### Calculated minimum optical phonon frequency, formation energy and mean nearest-neighbour distance of crystals of space group Amm2

We calculate the minimum optical phonon frequency, formation energy and mean nearest-neighbour distance of 6 crystals of space group Amm2. We use PBEsol and run the calculations in the unnamed plane-wave code. The table below shows the results. We list the mean atomic mass for comparison. It comes from the formula, not from the calculations.

| crystal | min. optical phonon at Γ (cm⁻¹) | formation energy (eV/atom) | mean nearest-neighbour distance (Å) | mean atomic mass (u) |
|---|---|---|---|---|
| Zr2TiGe3O9 | -217.3 | -2.3268 | 1.91 | 39.48 |
| Zr2TiPb3O9 | -132.7 | -2.4669 | 2.06 | 66.39 |
| Zr2TiSn3O9 | -129.7 | -2.4370 | 2.00 | 48.70 |
| Ag5BiS4Cl2 | 28.7 | -0.1722 | 2.50 | 78.96 |
| NbSn2BiO6 | 55.9 | -1.6703 | 2.03 | 63.53 |
| RuWO5 | 64.1 | -1.6218 | 1.88 | 52.13 |

Crystals with a higher formation energy mostly have a higher minimum optical phonon frequency as well. An exception is Zr2TiGe3O9 against Zr2TiPb3O9. Its formation energy is higher (-2.3268 eV/atom against -2.4669 eV/atom), yet its minimum optical phonon frequency is lower (-217.3 cm⁻¹ against -132.7 cm⁻¹). The minimum optical phonon frequency ranges from -217.3 cm⁻¹ for Zr2TiGe3O9 to 64.1 cm⁻¹ for RuWO5.

Read each negative number in this phonon table as an imaginary frequency. The structure with such a frequency is unstable in its present form.